For 7 crystals of space group Pm-3m, the density, formation energy and mean nearest-neighbour distance were calculated with SevenNet-0 using SevenNet 0.13.0, and the results are collected below.

```
crystal	density (g/cm³)	formation energy (eV/atom)	mean nearest-neighbour distance (Å)
Ba3PbF8	5.36	-3.50	2.6588
Ni4N	8.08	0.08	2.0097
Ti3AlC	4.15	-0.63	2.2629
RbNa3F4	2.91	-2.56	2.5415
CdCo3N	8.83	0.00	2.0840
Y4P3S	4.44	-1.79	2.8218
CoNi3Si8	4.80	-0.41	2.3274
```

The mean nearest-neighbour distance mostly falls as the formation energy rises. It does not hold for Y4P3S and Ba3PbF8. Here the crystal with the higher formation energy, Y4P3S (−1.79 eV/atom against −3.50 eV/atom), is also the one whose mean nearest-neighbour distance is larger (2.8218 Å against 2.6588 Å).